Here I report calculated maximum atomic spin moment, density of states near the Fermi level and substitution energy for 6 aluminium-doped crystals that contain oxygen. All values come from PBEsol calculations carried out in VASP.

| crystal | crystal structure | defect | max. spin moment of an atom (μB) | DOS within 0.4 eV of the Fermi level (states/eV per atom) | substitution energy (eV) |
|---|---|---|---|---|---|
| VO2 | P4_2/mnm | Al-doped, cell of 24 atoms | 1.015 | 0.494 | -0.999 |
| CrO2 | P4_2/mnm | Al-doped, cell of 24 atoms | 2.001 | 0.387 | -1.875 |
| MnO2 | P4_2/mnm | Al-doped, cell of 24 atoms | 2.412 | 0.273 | -2.441 |
| GeFe2O4 | spinel | Al-doped, cell of 28 atoms | 3.637 | 0.443 | -3.576 |
| MgCo3O4 | P2/m | Al-doped, cell of 32 atoms | 2.370 | 0.684 | -4.445 |
| Fe3O4 | Fd-3m | Al-doped, cell of 28 atoms | 3.828 | 0.684 | -4.649 |

Crystals with a larger maximum atomic spin moment tend to have a lower substitution energy. Compare Al-doped MnO2 and Al-doped MgCo3O4. The maximum atomic spin moment of Al-doped MnO2 is larger (2.412 μB against 2.370 μB), but its substitution energy is higher (-2.441 eV against -4.445 eV), contrary to the tendency. At the upper end of the maximum atomic spin moment values lies Al-doped Fe3O4 with 3.828 μB. At the lower end lies Al-doped VO2 with 1.015 μB. Although the maximum atomic spin moment of Al-doped MnO2 (2.412 μB) is close to that of Al-doped MgCo3O4 (2.370 μB), their substitution energies differ markedly, at -2.441 eV and -4.445 eV. Here the defects carry no charge, and atoms removed or added are exchanged with the pure elements.